Crystals that contain niobium: calculated density, volume per atom, Fermi velocity and formation energy

We consider 10 crystals that contain niobium. Their density, volume per atom, Fermi velocity and formation energy were calculated at the PBEsol level with GPAW and are listed in the table.

| crystal | structure | density (g/cm³) | volume per atom (Å³) | mean Fermi velocity (×10⁵ m/s) | formation energy (eV/atom) |
|---|---|---|---|---|---|
| TaNbMo2 | Heusler | 11.9 | 16.3 | 7.96 | -0.16 |
| TaNbW2 | P2/m | 16.2 | 16.5 | 5.91 | -0.06 |
| TaNbC2 | Pmm2 | 10.9 | 11.3 | 3.55 | -0.23 |
| Nb2CuAg | P4mm | 9.2 | 16.1 | 3.48 | 0.20 |
| ScNbC2 | R-3m | 5.9 | 11.4 | 5.36 | -0.70 |
| NbAlW | P-6m2 | 10.2 | 16.4 | 4.55 | 0.17 |
| NbAlCoRu | P4mm | 8.5 | 13.6 | 2.91 | -0.42 |
| TiNbC2 | P4/mmm | 6.5 | 10.5 | 6.42 | -0.81 |
| NbVMo2 | P2/m | 9.2 | 15.2 | 5.27 | -0.07 |
| NbPtSi2 | Pmmm | 9.9 | 14.4 | 4.94 | -0.55 |

A larger volume per atom is mostly accompanied by a higher formation energy in this set, though not in every case. Compared with Nb2CuAg, TaNbW2 has a larger volume per atom (16.5 Å³ versus 16.1 Å³) but a formation energy that is lower (-0.06 eV/atom versus 0.20 eV/atom), contrary to the general tendency. One more departure from the trend concerns NbPtSi2 and TaNbC2, where the crystal with the larger volume per atom, NbPtSi2 at 14.4 Å³ against 11.3 Å³, does not have the expected formation energy: its value of -0.55 eV/atom is lower than the -0.23 eV/atom found for TaNbC2.